## Results for point defects in crystals that contain oxygen: maximum gap near the Fermi level and maximum atomic spin moment

For 10 point defects in crystals that contain oxygen we calculated the maximum gap near the Fermi level and maximum atomic spin moment with LDA in SIESTA 5.4.2, and the results are in the table below. All geometries were relaxed with r2SCAN beforehand.

\begin{tabular}{lrrrr}
\hline
crystal & crystal structure & defect & max. gap near the Fermi level (eV) & max. spin moment of an atom (μB) \\
\hline
MgO & rock salt & Re-doped, cell of 54 atoms & 3.352 & 0.7 \\
CaGa2O4 & spinel & Ca vacancy, cell of 27 atoms & 2.200 & 0.5 \\
LiIO3 & P6\_3 & W-doped, cell of 30 atoms & 3.149 & 0.1 \\
BiVO4 & I4\_1/a & V interstitial, cell of 25 atoms & 1.232 & 1.0 \\
SiO2 & I-42d & 25\% Li & 4.549 & 0.7 \\
LiNbO3 & R-3 & Sn-doped, cell of 40 atoms & 3.525 & 0.2 \\
Ba3MgNb2O9 & P-3m1 & O vacancy (next to 2 Nb), cell of 29 atoms & 2.001 & 0.0 \\
Al2O3 & C2/m & Cd-doped, cell of 40 atoms & 4.123 & 0.2 \\
YPO4 & I4\_1/amd & P vacancy, cell of 35 atoms & 3.221 & 1.3 \\
AlGaO3 & R32 & 12.5\% Zn & 3.679 & 0.1 \\
\hline
\end{tabular}

The P vacancy in YPO4 comes out with the largest maximum atomic spin moment, at 1.3 μB, while the O vacancy in Ba3MgNb2O9 has the smallest maximum atomic spin moment, at 0.0 μB. The maximum atomic spin moment and the maximum gap near the Fermi level show no obvious trend against each other in this set.